Below are calculated values of the volume per atom and net spin moment per atom for 13 crystals that contain manganese. The method is r2SCAN, and the program is the unnamed code.

| crystal | structure | volume per atom (Å³) | net moment per atom (μB) |
|---|---|---|---|
| ThMn2 | P6_3/mmc | 20.3 | 2.117 |
| ThMn2 | I4/mmm | 22.0 | 2.037 |
| MnO | P4_2/mmc | 11.7 | 1.883 |
| Mn3O4 | I4_1/amd | 11.3 | 1.857 |
| Mn2Fe3Pd7 | Fmmm | 14.5 | 1.721 |
| Mn3AlPt4 | Im-3m | 14.9 | 1.718 |
| Mn2C | I4/mcm | 9.4 | 1.682 |
| MnCo2Si | Heusler | 10.9 | 1.250 |
| Mn2HgIr4Ge | R-3m | 14.7 | 1.049 |
| MnSO4 | Cmcm | 12.1 | 0.833 |
| Li4Nb3Mn3Te2O16 | Cm | 12.3 | 0.500 |
| Na2MnN2 | P-3m1 | 13.9 | 0.486 |
| Sr4MnPdO6 | C2/m | 14.9 | 0.328 |

The volume per atom of ThMn2 (I4/mmm) is 22.0 Å³, the largest in the table. The volume per atom of Mn2C is 9.4 Å³, the smallest. For these crystals, the volume per atom and the net spin moment per atom appear unrelated. The volume per atom is almost equal for Mn2HgIr4Ge (14.7 Å³) and Sr4MnPdO6 (14.9 Å³). The net spin moment per atom, however, is 1.049 μB for Mn2HgIr4Ge and 0.328 μB for Sr4MnPdO6.